### Crystals of space group P-6m2: lattice parameter a and minimum optical phonon frequency

These 8 crystals of space group P-6m2 are listed with their lattice parameter a and minimum optical phonon frequency, which we calculated with PBE+D3(BJ) in GPAW 26.7.0. No calculation is needed for the mean atomic mass, since the formula fixes it.

| crystal | a (Å) | min. optical phonon at Γ (cm⁻¹) | mean atomic mass (u) |
|---|---|---|---|
| B4PN3 | 2.7236 | −495 | 15 |
| B4AsN3 | 2.8082 | −537 | 20 |
| B4SbN3 | 2.9827 | −600 | 26 |
| AlBSbN | 3.4602 | −255 | 43 |
| Mo3SnS8 | 3.2581 | 20 | 55 |
| MoSnS4 | 3.3658 | 35 | 57 |
| HfMoS4 | 3.3291 | 25 | 67 |
| TaWS4 | 3.2280 | 25 | 82 |

Sort by minimum optical phonon frequency and the mean atomic mass mostly climbs along, though a few crystals step out of line. Compare B4PN3 and B4SbN3. The minimum optical phonon frequency of B4PN3 is higher (−495 cm⁻¹ against −600 cm⁻¹), but its mean atomic mass is lower (15 u against 26 u). Swap one element for the next one down the group and the minimum optical phonon frequency goes down: B4PN3 −495 cm⁻¹, B4AsN3 −537 cm⁻¹, B4SbN3 −600 cm⁻¹. Looking at minimum optical phonon frequency, the range runs from −600 cm⁻¹ for B4SbN3 up to 35 cm⁻¹ for MoSnS4.

A minus sign on a phonon frequency here marks an imaginary frequency. If one shows up, this form of the structure is not stable.